**Calculated band gaps of crystals that contain strontium**

For 12 crystals that contain strontium, the band gaps were calculated with WC, using GPAW 26.7.0. The values are collected below. These values rest on structures relaxed earlier with PBE. Mean atomic masses are given for comparison. They follow from the formula and are not an output of the calculations.

```
crystal              band gap (eV)  mean atomic mass (u)
BaSrHfTiO6 (Cm)                2.8                    55
KSrCO3F (P-6m2)                4.2                    29
BaSrZr2O6 (P4/mmm)             3.1                    50
Ba2SrHfTi2O9 (P3m1)            2.2                    52
SrPt2As2 (P4/nmm)              0.0                   126
Sr2Al3InS8 (Pm)                2.9                    45
Sr2TiBiSe6 (P4/mmm)            0.0                    91
SrZrSnPbO6 (I-4)               3.2                    60
Sr2HfTaO6 (P4/mmm)             0.0                    63
SrIr2 (cubic Laves)            0.0                   157
SrSn2PbO6 (Pmm2)               0.8                    63
SrNi2As2 (P4/nmm)              0.0                    71
```

As a tendency, the crystals with the higher mean atomic masses are those with the smaller band gaps, with some exceptions. SrZrSnPbO6 and Ba2SrHfTi2O9 go the other way. Although the mean atomic mass of SrZrSnPbO6 is higher (60 u versus 52 u), its band gap of 3.2 eV is larger than the 2.2 eV found for Ba2SrHfTi2O9.